## Worked example: lattice parameter a and minimum direct gap of crystals with the zinc-blende structure

In this exercise we work with 9 crystals with the zinc-blende structure, whose lattice parameter a and minimum direct gap were computed at the PBEsol+D3(BJ) level in SIESTA 5.4.2. Only the mean atomic mass was obtained without calculation, simply from the formula.

| crystal | a (Å) | minimum direct gap (eV) | mean atomic mass (u) |
|---|---|---|---|
| MgS | 5.631 | 3.5 | 28 |
| CdS | 5.789 | 1.3 | 72 |
| GaN | 4.490 | 1.8 | 42 |
| ZnS | 5.342 | 2.4 | 49 |
| BAs | 4.774 | 3.4 | 43 |
| AlN | 4.360 | 4.4 | 20 |
| AlSb | 6.126 | 1.8 | 74 |
| PbSe | 6.790 | 1.1 | 143 |
| BN | 3.604 | 8.9 | 12 |

Reading down the column, PbSe has the largest lattice parameter a, 6.790 Å, and BN the smallest, 3.604 Å. If the rows are compared pairwise, the one with the larger lattice parameter a usually also has the higher mean atomic mass.

Compare MgS with BAs. With 5.631 Å against 4.774 Å, MgS has the larger lattice parameter a, and still its mean atomic mass is lower: 28 u against 43 u. Consider the series BN 3.604 Å, AlN 4.360 Å, GaN 4.490 Å. One element is replaced by the next heavier member of its group each time, and each step raises the lattice parameter a.